Calculated density of states near the Fermi level and maximum atomic spin moment of point defects in crystals that contain nickel

The table lists the density of states near the Fermi level and maximum atomic spin moment of 6 point defects in crystals that contain nickel, calculated with rSCAN in VASP. The crystal structures were relaxed beforehand with PBEsol.

| crystal | crystal structure | defect | DOS within 0.4 eV of the Fermi level (states/eV per atom) | max. spin moment of an atom (μB) |
|---|---|---|---|---|
| NiCuPt | half-Heusler | Ni vacancy, cell of 23 atoms | 0.97 | 1.0 |
| Mn2NiPdSb2 | R3m | 25% V, +2% biaxial strain in the (0001) plane | 0.40 | 4.1 |
| TlNi2S2 | I4/mmm | Fe-doped, cell of 25 atoms | 0.82 | 2.8 |
| FeNi | WC type | Fe vacancy, cell of 35 atoms | 0.83 | 2.8 |
| Fe3Ni | Fm-3m | Ni vacancy, cell of 31 atoms | 0.56 | 3.0 |
| FeCo2Ni | P4/mmm | 25% Cu | 0.79 | 2.9 |

On the whole, the density of states near the Fermi level and the maximum atomic spin moment move in opposite directions: where the density of states near the Fermi level is higher, the maximum atomic spin moment is mostly smaller. The largest maximum atomic spin moment belongs to Mn2NiPdSb2 with 25% V, at 4.1 μB. The smallest maximum atomic spin moment belongs to the Ni vacancy in NiCuPt, at 1.0 μB.